# Computed defect formation energy and density of states near the Fermi level for point defects in crystals that contain lanthanum

The values below are calculated with r2SCAN in the unnamed plane-wave code and cover the defect formation energy and density of states near the Fermi level of 12 point defects in crystals that contain lanthanum.

```
crystal      crystal structure                                      defect  defect formation energy (eV)  DOS within 0.4 eV of the Fermi level (states/eV per atom)
La3Pd4                     R-3            O interstitial, cell of 29 atoms                        -3.877                                                       0.51
La4Cu3Bi8                P-4m2  Cu vacancy (site 2 of 3), cell of 29 atoms                        -0.217                                                       0.40
Ca3La3Pb2                 R-3m         Ca-on-La antisite, cell of 32 atoms                         0.181                                                       0.74
LaLuRh6B4               P6/mmm   B vacancy (site 2 of 2), cell of 35 atoms                         0.711                                                       0.37
La2MgZn3Al4              P-4m2           Zn interstitial, cell of 31 atoms                         1.480                                                       0.28
La2InNi2                P4/mbm         Ni-on-In antisite, cell of 30 atoms                         1.605                                                       0.70
LaY                        R3m  La vacancy (site 1 of 3), cell of 23 atoms                         1.838                                                       1.52
LaCu7O12                  Im-3            O interstitial, cell of 41 atoms                         2.630                                                       0.37
La5Sb3                P6_3/mcm           La interstitial, cell of 33 atoms                         3.265                                                       0.92
LaYNi2C4                  Pmm2                 Y vacancy, cell of 31 atoms                         3.284                                                       0.30
La2CuIr4Si3              P-4m2  Si vacancy (5-fold site), cell of 29 atoms                         3.734                                                       0.45
LaS                  rock salt                 S vacancy, cell of 31 atoms                         5.286                                                       0.58
```

The density of states near the Fermi level ranges from 0.28 states/eV per atom for the Zn interstitial in La2MgZn3Al4 to 1.52 states/eV per atom for the La vacancy in LaY. The density of states near the Fermi level and the defect formation energy show no clear relation in this table. The defect energies describe neutral defects, with atoms exchanged with the pure elements.